For 7 films that contain selenium, the electron affinity, minimum direct gap and ionisation energy given here were obtained from LDA calculations carried out with Quantum ESPRESSO. The geometries were taken from an earlier relaxation with r2SCAN.

```
crystal	crystal structure	film	electron affinity (eV)	minimum direct gap (eV)	ionisation energy (eV)
GeSe2O6(010)	P2_1/c	7.0 Å	4.403	3.4	7.75
ZnHgTeSe(11-20)	R3m	4.3 Å	4.138	1.5	5.63
Mg3Se2S(11-20)	P3m1	6.2 Å	3.553	2.6	6.09
Cd2TeSe(11-20)	P3m1	8.9 Å	4.426	1.4	5.78
Ge2TeSe(010)	Cm	12.1 Å	4.431	0.9	5.11
CdSe(110)	zinc blende	10.8 Å	4.814	1.0	5.85
GeSnTeSe(11-20)	R3m	10.5 Å	4.396	0.7	4.94
```

Among the entries, GeSe2O6(010) has the largest minimum direct gap at 3.4 eV, while GeSnTeSe(11-20) has the smallest, at 0.7 eV. In general, a higher ionisation energy goes along with a larger minimum direct gap in this set.

CdSe(110) and ZnHgTeSe(11-20) go against this: CdSe(110) has the higher ionisation energy of the two (5.85 eV against 5.63 eV), yet its minimum direct gap is smaller (1.0 eV against 1.5 eV). A mean minimum direct gap of 1.1 eV is found for the 4 crystals that contain tellurium, against 2.3 eV for all other entries.